Table of carbon-doped crystals with maximum atomic spin moment and gap between filled and empty levels

The numbers below are calculated, not measured: maximum atomic spin moment and gap between filled and empty levels for 7 carbon-doped crystals, obtained with PBE in VASP 6.6.1.

| crystal | crystal structure | defect | max. spin moment of an atom (μB) | gap between filled and empty levels (eV) |
|---|---|---|---|---|
| ScAl2N3 | P-3m1 | C-doped, cell of 36 atoms | 0.2 | 0.00 |
| Y3BePS4 | P-43m | C-doped, cell of 36 atoms | 0.2 | 0.00 |
| AlN | wurtzite | C-doped, cell of 36 atoms | 0.3 | 0.24 |
| Al5GaN6 | P31m | C-doped, cell of 36 atoms | 0.3 | 0.05 |
| SrMg2N2 | P-3m1 | C-doped, cell of 30 atoms | 0.3 | 0.00 |
| Si2N2O | Cmc2_1 | C-doped, cell of 30 atoms | 0.4 | 1.25 |
| Si2GeN4 | P2_1/m | C-doped, cell of 28 atoms | 0.4 | 0.59 |

Gap between filled and empty levels and maximum atomic spin moment broadly move in the same direction in this set: a larger gap between filled and empty levels tends to come with a larger maximum atomic spin moment.